**Computed defect formation energy, maximum shift of a host atom, maximum gap near the Fermi level and outward shift of the neighbours in point defects in crystals that contain oxygen**

Calculations with r2SCAN+D3(BJ)-ATM in the unnamed plane-wave code give the defect formation energy, maximum shift of a host atom, maximum gap near the Fermi level and outward shift of the neighbours of the 8 point defects in crystals that contain oxygen listed here.

| crystal | crystal structure | defect | defect formation energy (eV) | max. shift of a host atom (Å) | max. gap near the Fermi level (eV) | mean outward shift of neighbours (Å) |
|---|---|---|---|---|---|---|
| Na3ClO | Pm-3m | O vacancy, cell of 39 atoms | 5.575 | 0.05 | 1.524 | 0.049 |
| Ga3InCu4O8 | P2/m | In-on-Ga antisite (site 2 of 3), cell of 32 atoms | 1.297 | 0.15 | 1.059 | 0.127 |
| Zn3TeO6 | R3 | Zn vacancy (site 3 of 3), cell of 39 atoms | 6.182 | 0.15 | 2.031 | 0.139 |
| Ba3Ti2SnO9 | Cmm2 | O vacancy (next to 1 Sn and 1 Ti), cell of 29 atoms | 4.576 | 0.24 | 1.881 | -0.040 |
| Mg2BiSb3O12 | Cmm2 | O vacancy (site 2 of 6), cell of 35 atoms | 4.080 | 0.26 | 0.597 | 0.019 |
| Sc2AlInO6 | R3 | O vacancy (site 1 of 2), cell of 39 atoms | 6.162 | 0.30 | 2.421 | 0.026 |
| AlInO3 | R3c | O vacancy, cell of 39 atoms | 5.351 | 0.41 | 2.105 | -0.029 |
| ZnSn3O4 | P-1 | Sn vacancy (site 2 of 3), cell of 31 atoms | 2.500 | 0.50 | 1.340 | 0.158 |

Knowing the outward shift of the neighbours of a crystal in this table says little about its maximum gap near the Fermi level. The outward shift of the neighbours ranges from -0.040 Å for the O vacancy in Ba3Ti2SnO9 to 0.158 Å for the Sn vacancy in ZnSn3O4.